Distance to the site's neighbours, density of states near the Fermi level, change in volume per atom and substitution energy of sulfur-doped crystals that contain carbon

Here are 8 sulfur-doped crystals that contain carbon, each with its distance to the site's neighbours, density of states near the Fermi level, change in volume per atom and substitution energy as calculated with PBEsol in GPAW.

\begin{tabular}{lrrrrrr}
\hline
crystal & crystal structure & defect & mean distance to neighbours (Å) & DOS within 0.4 eV of the Fermi level (states/eV per atom) & change in volume (\%) & substitution energy (eV) \\
\hline
LuNi2B2C & I4/mmm & S-doped, cell of 30 atoms & 1.68 & 0.41 & 2.465 & 1.102 \\
YB2C2 & P4/mbm & S-doped, cell of 40 atoms & 1.76 & 0.18 & 2.326 & 4.143 \\
SiC & Pmm2 & S-doped, cell of 48 atoms & 1.99 & 0.16 & 3.551 & 0.746 \\
TaNb5C6 & R32 & S-doped, cell of 24 atoms & 2.33 & 0.46 & 3.394 & 0.615 \\
W2C & P-31m & S-doped, cell of 27 atoms & 2.34 & 0.46 & 3.007 & 2.100 \\
Zr2AlC & P6\_3/mmc & S-doped, cell of 32 atoms & 2.42 & 0.42 & 1.400 & -1.045 \\
Mo3P2C & R32 & S-doped, cell of 24 atoms & 2.43 & 0.45 & 2.505 & -1.650 \\
Si4Ge3C & Amm2 & S-doped, cell of 32 atoms & 2.67 & 0.12 & 3.352 & -2.897 \\
\hline
\end{tabular}

The range of distance to the site's neighbours runs from 1.68 Å for S-doped LuNi2B2C up to 2.67 Å for S-doped Si4Ge3C. The substitution energy mostly goes down as the distance to the site's neighbours goes up. Compare S-doped W2C and S-doped SiC. The distance to the site's neighbours is 2.34 Å for S-doped W2C and 1.99 Å for S-doped SiC, so S-doped W2C has the larger distance to the site's neighbours. Still, its substitution energy of 2.100 eV is higher than the 0.746 eV of S-doped SiC. We consider neutral defects only. Atoms removed or added are exchanged with the pure elements.